### Calculated maximum gap near the Fermi level, change in volume per atom and distance to the site's neighbours for gold-doped crystals

The maximum gap near the Fermi level, change in volume per atom and distance to the site's neighbours shown here were calculated for 6 gold-doped crystals with VASP at the PBE+D3(BJ) level.

| crystal | crystal structure | defect | max. gap near the Fermi level (eV) | change in volume (%) | mean distance to neighbours (Å) |
|---|---|---|---|---|---|
| CdPbI4 | P3m1 | Au-doped, cell of 24 atoms | 1.2 | −0.2 | 3.01 |
| MgAl2SiO6 | P-3m1 | Au-doped, cell of 40 atoms | 1.1 | 1.9 | 2.22 |
| NiO2 | P-3m1 | Au-doped, −0.5% biaxial strain in the (0001) plane, cell of 27 atoms | 0.9 | 0.3 | 2.00 |
| CdPbTe2 | R3m | Au-doped, cell of 28 atoms | 0.4 | −1.6 | 2.71 |
| ZnSn2O3 | P2_1/m | Au-doped, cell of 24 atoms | 0.4 | −4.0 | 2.57 |
| MgCl2 | CdI2 type | Au-doped, cell of 27 atoms | 2.7 | 2.1 | 2.62 |

For most crystals, the larger the maximum gap near the Fermi level, the larger the change in volume per atom. Compare Au-doped CdPbI4 and Au-doped MgAl2SiO6. With 1.2 eV, the maximum gap near the Fermi level of Au-doped CdPbI4 is larger than the 1.1 eV of Au-doped MgAl2SiO6, yet its change in volume per atom, −0.2 %, is smaller than 1.9 %.